## Sheets that contain sulfur compared by electron affinity and mean nearest-neighbour distance

For 13 sheets that contain sulfur we give the electron affinity and mean nearest-neighbour distance. All values were computed with PBE using CP2K 2026.2.

```
crystal	electron affinity (eV)	mean nearest-neighbour distance (Å)
Hf3Se2S4	5.1	2.5697
ZrSn3S8	6.0	2.5960
BiSb3Te4S2	4.4	2.9747
Pt2Se3S	4.4	2.4805
Sn3S2O4	5.4	2.2462
NbBiSe2S2	5.3	2.5346
P2Te2S	4.0	2.6705
TiPt2TeSe4S	4.6	2.5052
VSeS	5.6	2.4154
MoSeS	4.0	2.4680
Hf2Se3S	5.0	2.6101
Hf2TiS6	5.8	2.4869
W2SeS3	3.8	2.4356
```

Of all the entries, ZrSn3S8 has the largest electron affinity, at 6.0 eV. The smallest is that of W2SeS3, at 3.8 eV. In this table the mean nearest-neighbour distance and the electron affinity show no clear relation. The mean electron affinity is 4.3 eV over the 3 crystals that contain tellurium and 5.0 eV over the remainder.